## Calculated mean nearest-neighbour distance, density and formation energy for crystals that contain tellurium

Using SIESTA at the WC level, we calculated the mean nearest-neighbour distance, density and formation energy of 14 crystals that contain tellurium. The values are listed below. No calculation was needed for the mean atomic mass, which is obtained from the formula.

| crystal | structure | mean atomic mass (u) | mean nearest-neighbour distance (Å) | density (g/cm³) | formation energy (eV/atom) |
|---|---|---|---|---|---|
| NbTeF2 | P4/mmm | 64.63 | 2.1933 | 4.8 | -1.855 |
| BaCrTeS | Pmm2 | 87.25 | 2.6708 | 5.2 | -1.129 |
| Sc2GeTe2Se2 | I-4m2 | 82.24 | 2.7771 | 5.3 | -1.034 |
| Sc2GeTe2Se2 | Imm2 | 82.24 | 2.7097 | 5.3 | -1.024 |
| Sc4GeSnTe8 | C222 | 99.43 | 2.8824 | 5.6 | -0.848 |
| Cd4TeS3 | Pmm2 | 84.18 | 2.5665 | 5.2 | -0.550 |
| RbGaTe2 | P6_3/mmc | 102.60 | 3.0588 | 5.3 | -0.529 |
| Pb4Te2SeS | P4/mmm | 149.38 | 3.1339 | 8.0 | -0.458 |
| ZnCd3Te2S2 | Pm | 90.24 | 2.5205 | 5.3 | -0.445 |
| In2TeS | Ama2 | 97.32 | 2.8035 | 5.7 | -0.370 |
| Al3GaTe3Se | Immm | 76.55 | 2.7882 | 5.3 | -0.335 |
| Ge3Te2Se | I4/mmm | 92.01 | 2.8799 | 6.1 | -0.148 |
| In2PTe | Ama2 | 97.05 | 2.7618 | 6.1 | -0.010 |
| GeSb2Te4 | I-4m2 | 118.08 | 2.9766 | 6.3 | 0.015 |

- The mean nearest-neighbour distance ranges from 2.1933 Å for NbTeF2 to 3.1339 Å for Pb4Te2SeS.
- If the crystals are compared in pairs, the one with the higher mean atomic mass usually also has the larger mean nearest-neighbour distance.
- ZnCd3Te2S2 and Al3GaTe3Se go against this tendency. The mean atomic mass is higher for ZnCd3Te2S2 (90.24 u) than for Al3GaTe3Se (76.55 u), whereas the mean nearest-neighbour distance of ZnCd3Te2S2, 2.5205 Å, is smaller than that of Al3GaTe3Se, 2.7882 Å.